### Minimum direct gap, electron affinity and ionisation energy of sheets that contain selenium

Calculated minimum direct gap, electron affinity and ionisation energy are tabulated for 14 sheets that contain selenium. Calculations were done with optB88-vdW in VASP. The geometries used here come from an earlier relaxation with PBE+D3(BJ).

\begin{tabular}{lrrrr}
\hline
crystal & form & minimum direct gap (eV) & electron affinity (eV) & ionisation energy (eV) \\
\hline
Mo2SeS3 & 2 layers & 1.6 & 4.2 & 5.223 \\
InSe & 3 layers & 0.8 & 5.0 & 5.709 \\
PtSnSe4 & single layer & 1.2 & 4.9 & 5.678 \\
ZrHfSe4 & single layer & 0.4 & 5.3 & 5.724 \\
Sb2Se3 & single layer & 0.9 & 5.0 & 5.655 \\
WMoSe4 & 3 layers & 1.2 & 4.2 & 5.171 \\
SnSeS & 5 layers & 0.9 & 5.6 & 6.304 \\
WSe2 & single layer & 1.7 & 3.7 & 5.349 \\
PtSe2 & 2 layers & 0.8 & 4.9 & 5.069 \\
WSeS & 4 layers & 1.7 & 3.9 & 4.711 \\
ZrHf2Se6 & 4 layers & 1.2 & 5.4 & 5.700 \\
Bi2Se3 & 2 layers & 0.5 & 5.3 & 5.806 \\
InBiSe3 & single layer & 0.6 & 5.3 & 5.938 \\
HfSn2Se6 & 2 layers & 0.7 & 5.8 & 6.050 \\
\hline
\end{tabular}

- A tendency is seen: as the minimum direct gap rises, the electron affinity mostly falls.
- Compare ZrHf2Se6 (minimum direct gap 1.2 eV, electron affinity 5.4 eV) with InSe (minimum direct gap 0.8 eV, electron affinity 5.0 eV). ZrHf2Se6 has the larger minimum direct gap, yet the larger electron affinity.
- The mean minimum direct gap is 1.5 eV for the 3 crystals that contain tungsten and 0.9 eV for all others.